We calculated the mean nearest-neighbour distance, electron affinity and band gap of 6 films that contain silicon with LDA, using GPAW 26.7.0, and list them in the table.

| crystal | crystal structure | film | mean nearest-neighbour distance (Å) | electron affinity (eV) | band gap (eV) |
|---|---|---|---|---|---|
| SiGeN2O(010) | Cc | 11.2 Å | 1.69 | 4.4 | 2.44 |
| Ge2SiN4(010) | P2_1/m | 6.0 Å | 1.72 | 5.1 | 1.40 |
| Si2Ge5C(11-20) | P3m1 | 3.8 Å | 2.14 | 4.5 | 0.44 |
| SiO2(110) | C222_1 | 4.3 Å | 1.63 | 3.1 | 5.54 |
| ZrSiO4(110) | I4_1/amd | 4.6 Å | 1.72 | 4.1 | 4.00 |
| Si2GeC(11-20) | P3m1 | 3.4 Å | 1.97 | 4.5 | 0.61 |

On the whole, the electron affinity is smaller where the band gap is larger, although the rule is not strict. One exception is Ge2SiN4(010), which has a larger band gap than Si2Ge5C(11-20) (1.40 eV against 0.44 eV) but a larger electron affinity (5.1 eV against 4.5 eV).